Using VASP and PBEsol, I worked out the distance to the site's neighbours, maximum gap near the Fermi level, maximum atomic spin moment and change in volume per atom of 9 antimony-doped crystals. The results are gathered in the table.

| crystal | crystal structure | defect | mean distance to neighbours (Å) | max. gap near the Fermi level (eV) | max. spin moment of an atom (μB) | change in volume (%) |
|---|---|---|---|---|---|---|
| MgF2 | P4_2/mnm | Sb-doped, cell of 24 atoms | 2.311 | 3.3 | 0.35 | 7.935 |
| SiO2 | C2/c | Sb-doped, cell of 24 atoms | 1.983 | 3.5 | 0.24 | 7.143 |
| RbLiS | P4/nmm | Sb-doped, cell of 24 atoms | 2.827 | 1.8 | 0.27 | 5.674 |
| ZnGa2S4 | I-4 | Sb-doped, cell of 35 atoms | 2.676 | 1.3 | 0.22 | 4.420 |
| Mg4Si2GeSnN8 | P1 | Sb-doped, cell of 32 atoms | 2.083 | 1.9 | 0.18 | 4.072 |
| TiSnO4 | F-43m | Sb-doped, cell of 24 atoms | 1.920 | 2.0 | 0.18 | 3.198 |
| GeSnS4 | I-4 | Sb-doped, cell of 30 atoms | 2.502 | 1.1 | 0.12 | 2.678 |
| MnGeO3 | R-3 | Sb-doped, cell of 40 atoms | 2.127 | 0.3 | 4.38 | 2.579 |
| MgZn4BeSe6 | P3m1 | Sb-doped, cell of 36 atoms | 2.816 | 1.0 | 0.24 | 2.003 |

Sb-doped SiO2 has the largest maximum gap near the Fermi level here (3.5 eV), while Sb-doped MnGeO3 sits at the other end with 0.3 eV. The maximum gap near the Fermi level and the change in volume per atom largely move in step: the larger the one, the larger the other, as a rule. Sb-doped TiSnO4 and Sb-doped RbLiS break the pattern. With 2.0 eV, Sb-doped TiSnO4 has the larger maximum gap near the Fermi level (against 1.8 eV for Sb-doped RbLiS), while its change in volume per atom of 3.198 % is smaller than the 5.674 % of Sb-doped RbLiS. If I separate the 3 crystals that contain germanium from the others, their mean maximum gap near the Fermi level comes to 1.1 eV, compared with 2.1 eV.